The table below lists the volume per atom, density and maximum atomic spin moment of 10 crystals of space group I4/mmm that contain nitrogen. I calculated all values with PBE in VASP.

```
crystal	volume per atom (Å³)	density (g/cm³)	max. spin moment of an atom (μB)
Fe5CuPd2N2	11.6	8.38	2.62
Co5Pd3N2	11.5	9.25	1.64
Zr2CrN3	11.4	6.72	2.73
Zr2VN3	11.3	6.72	1.47
Hf2CrN3	11.0	11.32	2.62
Hf2VN3	11.0	11.32	1.32
Ga2FeNi5N2	10.9	7.88	2.02
HfCr2CN2	10.3	8.65	2.56
Nb2CrN3	10.3	7.54	2.69
CrN	8.9	6.19	2.34
```

There is no clear tendency linking the maximum atomic spin moments and the densities of these crystals. The 5 crystals that contain chromium have a mean maximum atomic spin moment of 2.59 μB, the others one of 1.81 μB.